Elastic constant C44 and shear modulus for a set of crystals that contain silicon

This table summarizes elastic constant C44 and shear modulus of 16 crystals that contain silicon, as computed at the PET-OMat-S level with UPET. No conclusion on whether these crystals can be made follows from the calculations, and some have never been made.

| crystal | C44 (GPa) | shear modulus (GPa) |
|---|---|---|
| WMo3Si4Ge4 (I4mm) | 144.9 | 139.1 |
| V2CoIrSi8 (R3m) | 106.2 | 62.0 |
| TaSiSn (P3_212) | 80.8 | 73.1 |
| Co3PtSi4 (R3) | 70.8 | 75.5 |
| FeRuSi4 (R-3m) | 65.5 | 38.4 |
| Cr2Si (P-3m1) | 52.9 | 70.2 |
| Co3Ni2Si10 (R-3m) | 51.2 | 55.2 |
| Co2NiIrSi8 (R3m) | 50.4 | 48.0 |
| Si11Sn (R3) | 46.7 | 54.1 |
| SiSn (zinc blende) | 45.4 | 36.5 |
| HfSi3Ge2C2 (P3m1) | 44.6 | 45.9 |
| Sr4Al3GaSi4H4 (P3m1) | 43.4 | 42.0 |
| Ti4PdSi (P-6m2) | 39.6 | 43.1 |
| V2SiN (P4/mmm) | 31.9 | 67.8 |
| HfVSi (half-Heusler) | 18.7 | 14.0 |
| Pd3Ru2Si10 (I4/mmm) | 11.3 | 11.6 |

The data show a tendency for elastic constant C44 to be higher where shear modulus is higher. Compared with FeRuSi4, V2SiN has a higher shear modulus (67.8 GPa versus 38.4 GPa) and yet a lower elastic constant C44 (31.9 GPa versus 65.5 GPa). Shear moduli range from 11.6 GPa for Pd3Ru2Si10 to 139.1 GPa for WMo3Si4Ge4.